We calculated the mean nearest-neighbour distance and density of 11 crystals of three elements with PBEsol in the unnamed plane-wave code. The results are collected in the table. The mean atomic mass is derived from the composition and does not depend on the calculations.

\begin{tabular}{lrrrr}
\hline
crystal & structure & mean atomic mass (u) & mean nearest-neighbour distance (Å) & density (g/cm³) \\
\hline
La2BC3 & Amm2 & 54 & 1.7746 & 5.219 \\
Ge2SiN4 & R3m & 33 & 1.8666 & 5.797 \\
MgTiN2 & P3m1 & 25 & 2.0172 & 3.855 \\
LaVO3 & cubic perovskite & 48 & 2.0785 & 6.981 \\
Ba3Ga2O6 & I4/mmm & 59 & 2.1472 & 6.444 \\
Hf3Ta5C8 & R-3m & 96 & 2.2376 & 14.021 \\
SrHgF3 & R3c & 69 & 2.4243 & 6.108 \\
FeCo2Ni & P3m1 & 58 & 2.4366 & 9.143 \\
LaFe2As2 & I4/mmm & 80 & 2.4665 & 7.980 \\
Mn6GaSn & P-6m2 & 65 & 2.4716 & 8.704 \\
GaTlSe2 & I4/mcm & 108 & 2.6288 & 7.097 \\
\hline
\end{tabular}

The mean nearest-neighbour distance and the density tend to rise together: a larger mean nearest-neighbour distance usually comes with a higher density. GaTlSe2 does not follow this tendency: its mean nearest-neighbour distance is larger than that of Hf3Ta5C8 (2.6288 Å compared with 2.2376 Å), yet its density is lower (7.097 g/cm³ compared with 14.021 g/cm³). In this set, MgTiN2 has the lowest density, 3.855 g/cm³, and Hf3Ta5C8 the highest, 14.021 g/cm³.